Calculated minimum direct gap, mean nearest-neighbour distance and density of crystals of space group P4/mmm that contain fluorine

This table holds calculated minimum direct gap, mean nearest-neighbour distance and density for 8 crystals of space group P4/mmm that contain fluorine. The calculations used PBEsol and were run in the unnamed code. Mean atomic mass comes from the chemical formula, not from the calculations.

| crystal | minimum direct gap (eV) | mean nearest-neighbour distance (Å) | mean atomic mass (u) | density (g/cm³) |
|---|---|---|---|---|
| Li2ClF | 6.4 | 2.298 | 17.1 | 2.233 |
| CaF2 | 5.7 | 2.367 | 26.0 | 3.214 |
| Na2ClF | 5.2 | 2.607 | 25.1 | 2.322 |
| YInF6 | 4.9 | 2.098 | 39.7 | 3.457 |
| K2HF | 3.9 | 2.704 | 24.6 | 2.052 |
| BaYSe2F | 1.7 | 2.669 | 80.6 | 5.079 |
| HfSF2 | 1.6 | 2.150 | 62.1 | 5.026 |
| ZrSF2 | 1.3 | 2.167 | 40.3 | 3.186 |

Crystals with a larger minimum direct gap mostly have a lower mean atomic mass. The tendency does not hold for CaF2 and K2HF. Here CaF2 has the larger minimum direct gap, 5.7 eV against 3.9 eV, but a higher mean atomic mass, 26.0 u against 24.6 u. Li2ClF and ZrSF2 mark the two ends of the minimum direct gap range. The value is 6.4 eV for Li2ClF and 1.3 eV for ZrSF2.